Calculated values of effective electron mass and volume per atom for a set of crystals of space group P6_3mc

This table collects 10 crystals of space group P6_3mc. Their effective electron mass and volume per atom were calculated with Quantum ESPRESSO at the LDA level.

\begin{tabular}{lrr}
\hline
crystal & electron mass (mₑ) & volume per atom (Å³) \\
\hline
ZrSiC2 & 0.2 & 12.9 \\
K5AuAsP & 0.3 & 30.3 \\
HfSiC2 & 0.3 & 12.7 \\
SiC & 0.4 & 10.1 \\
MoTeSe & 0.5 & 21.6 \\
TiGeC2 & 0.5 & 12.2 \\
H4NF & 0.6 & 9.6 \\
K2SeO & 0.7 & 22.4 \\
HfGeO4 & 0.7 & 24.4 \\
TiGeO4 & 4.0 & 22.1 \\
\hline
\end{tabular}

We see no clear connection between volume per atom and effective electron mass across these crystals. Similar volume per atom does not guarantee similar effective electron mass: K2SeO has 22.4 Å³ and 0.7 mₑ, while TiGeO4 has 22.1 Å³ and 4.0 mₑ.